**Table of shear modulus and minimum optical phonon frequency for crystals that contain aluminium**

The following table gathers 12 crystals that contain aluminium, together with their shear modulus and minimum optical phonon frequency as calculated at the MACE-MPA-0+D3(BJ) level in MACE 0.3.16. The column with the mean atomic mass is derived from the formula and does not come from the calculations.

| crystal | shear modulus (GPa) | min. optical phonon at Γ (cm⁻¹) | mean atomic mass (u) |
|---|---|---|---|
| AlInBi2 (F-43m) | 9.14 | 22 | 139.9 |
| AlIn2Se3 (P1) | 14.30 | 41 | 82.3 |
| Al2TeSe (R3m) | 16.21 | 59 | 65.1 |
| MgAl2Se2S2 (R-3m) | 24.66 | 45 | 42.9 |
| Al3Ga2Sb2As3 (Cm) | 29.56 | 53 | 68.9 |
| AlInP2 (P-4m2) | 39.94 | 105 | 50.9 |
| AlGa2AsP2 (P3m1) | 40.98 | 66 | 50.5 |
| Al4AsP3 (Amm2) | 41.35 | 87 | 34.5 |
| Li2AlGaO4 (Pc) | 54.20 | 151 | 21.8 |
| AlIn7N8 (Cm) | 56.31 | 83 | 58.9 |
| YAlCO (P6_3mc) | 93.52 | 97 | 36.0 |
| ScAl3O6 (R3) | 116.74 | 231 | 22.2 |

The minimum optical phonon frequency ranges from 22 cm⁻¹ for AlInBi2 up to 231 cm⁻¹ for ScAl3O6. As a rule, though not without exceptions, the crystals whose shear modulus is higher are also those whose minimum optical phonon frequency is higher. Not every pair follows the trend. Compare AlIn7N8 and AlInP2: the shear modulus is 56.31 GPa for AlIn7N8 and 39.94 GPa for AlInP2, while the minimum optical phonon frequency is 83 cm⁻¹ and 105 cm⁻¹, so here the minimum optical phonon frequency is lower for the crystal whose shear modulus is higher. Another counterexample is found in YAlCO and Li2AlGaO4, since YAlCO has the higher shear modulus of the two (93.52 GPa, compared with 54.20 GPa for Li2AlGaO4) and yet its minimum optical phonon frequency, 97 cm⁻¹, is lower than the 151 cm⁻¹ of Li2AlGaO4. If we split the table into the 3 crystals that contain oxygen and the remaining ones, the mean minimum optical phonon frequency is 160 cm⁻¹ for the first group and 62 cm⁻¹ for the second.